### Computed Fermi velocity and density of states near the Fermi level for crystals that contain cadmium

Below are 11 crystals that contain cadmium. Their Fermi velocity and density of states near the Fermi level were calculated with LDA. The program was FLEUR. The crystal structures were relaxed beforehand with PBEsol. Unlike the other values, the mean atomic mass is fixed by the formula.

| crystal | structure | mean Fermi velocity (×10⁵ m/s) | mean atomic mass (u) | DOS within 0.2 eV of the Fermi level (states/eV per atom) |
|---|---|---|---|---|
| Mg3Cd | Cu3Au type | 10.616 | 46.3 | 0.422 |
| LiCd | Fd-3m | 10.286 | 59.7 | 0.328 |
| CaCd | R-3m | 4.993 | 76.2 | 0.861 |
| ScCd | CsCl type | 3.194 | 78.7 | 1.106 |
| MgCdAg2 | Heusler | 13.682 | 88.1 | 0.263 |
| Cd2SbCl | P3m1 | 6.453 | 95.5 | 0.234 |
| YCd | CsCl type | 2.912 | 100.7 | 1.189 |
| ZnCdTe2 | P4/mmm | 5.505 | 108.2 | 0.489 |
| CdAg | CsCl type | 15.697 | 110.1 | 0.246 |
| TiCdBi2 | R-3m | 4.863 | 144.6 | 0.733 |
| CdAu | NiAs type | 11.303 | 154.7 | 0.262 |

As a rule, a higher density of states near the Fermi level goes with a lower Fermi velocity in this table. An exception is MgCdAg2. Its density of states near the Fermi level of 0.263 states/eV per atom is higher than the 0.234 states/eV per atom of Cd2SbCl. Its Fermi velocity of 13.682 ×10⁵ m/s is higher than the 6.453 ×10⁵ m/s of Cd2SbCl.